For 16 crystals that contain magnesium, the table gives mean nearest-neighbour distance, density and formation energy as calculated with MACE-MPA-0 in MACE 0.3.16. The mean atomic mass needs no calculation beyond the formula.

| crystal | structure | mean nearest-neighbour distance (Å) | density (g/cm³) | formation energy (eV/atom) | mean atomic mass (u) |
|---|---|---|---|---|---|
| MgZn4CdO6 | Cmmm | 2.131 | 6.354 | -1.567 | 41.2 |
| Mg2As2O7 | C2/m | 1.777 | 3.789 | -2.008 | 28.2 |
| MgHgO2 | P3m1 | 2.078 | 7.106 | -1.493 | 64.2 |
| SrMg2As2 | P-3m1 | 2.797 | 3.738 | -0.968 | 57.2 |
| Mg2CdSe2S | Cmc2_1 | 2.532 | 3.623 | -1.082 | 58.5 |
| SrMg2Bi2 | P-3m1 | 3.068 | 5.648 | -0.587 | 110.8 |
| MgZn2Cd2Te5 | R3m | 2.765 | 5.042 | -0.559 | 101.8 |
| MgZn2CdTe4 | Cm | 2.732 | 4.926 | -0.582 | 97.2 |
| Mg2Cd3HgTe6 | Cm | 2.848 | 5.168 | -0.572 | 112.7 |
| Mg2BiSbN4 | I-4m2 | 2.280 | 6.951 | 0.013 | 54.4 |
| Mg4CdSe5 | R3m | 2.607 | 3.624 | -1.133 | 60.4 |
| MgZnTe2 | R3m | 2.728 | 4.443 | -0.686 | 86.2 |
| Mg2GeO4 | I-42d | 1.841 | 3.487 | -2.447 | 26.5 |
| Mg3Zn2O5 | Immm | 2.126 | 4.773 | -2.273 | 28.4 |
| MgGeS3 | R-3 | 2.422 | 3.313 | -0.592 | 38.6 |
| LiMg2Ag | Heusler | 2.889 | 3.655 | -0.212 | 40.9 |

The mean nearest-neighbour distance mostly rises with the formation energy: a higher formation energy tends to mean a larger mean nearest-neighbour distance. Mg2BiSbN4 and SrMg2As2 run against this: Mg2BiSbN4 has the higher formation energy (0.013 eV/atom against -0.968 eV/atom), yet its mean nearest-neighbour distance is smaller (2.280 Å against 2.797 Å). The formation energy ranges from -2.447 eV/atom for Mg2GeO4 to 0.013 eV/atom for Mg2BiSbN4.